### Band gaps in crystals of space group Pm

I calculated the band gaps of 10 crystals of space group Pm with optB86b-vdW in VASP, and the table below lists the results. Before these calculations I relaxed the structures with r2SCAN. The column with mean atomic mass is taken from the formula, not from any calculation.

| crystal | mean atomic mass (u) | band gap (eV) |
|---|---|---|
| TaNb2AsO10 | 43 | 0.35 |
| Ti4Ni3RuSi4 | 48 | 0.00 |
| TaNb2SbO10 | 46 | 1.38 |
| Zr3TiSi4 | 54 | 0.00 |
| HfWO5 | 63 | 0.75 |
| Ti4Ni3IrSi4 | 56 | 0.00 |
| Ti4Ni3PdSi4 | 49 | 0.00 |
| TaNb2VO10 | 41 | 1.48 |
| Ni3PtSiGe3 | 77 | 0.00 |
| TaNb2PO10 | 40 | 1.44 |

The band gap along TaNb2PO10 1.44 eV, TaNb2AsO10 0.35 eV, TaNb2SbO10 1.38 eV goes up at some steps and down at others. I see the mean atomic mass and the band gap moving in opposite directions in most cases: a crystal with a higher mean atomic mass usually has a smaller band gap. An exception I find is HfWO5, whose mean atomic mass (63 u) is higher than that of Ti4Ni3RuSi4 (48 u) while its band gap (0.75 eV) is larger than that of Ti4Ni3RuSi4 (0.00 eV).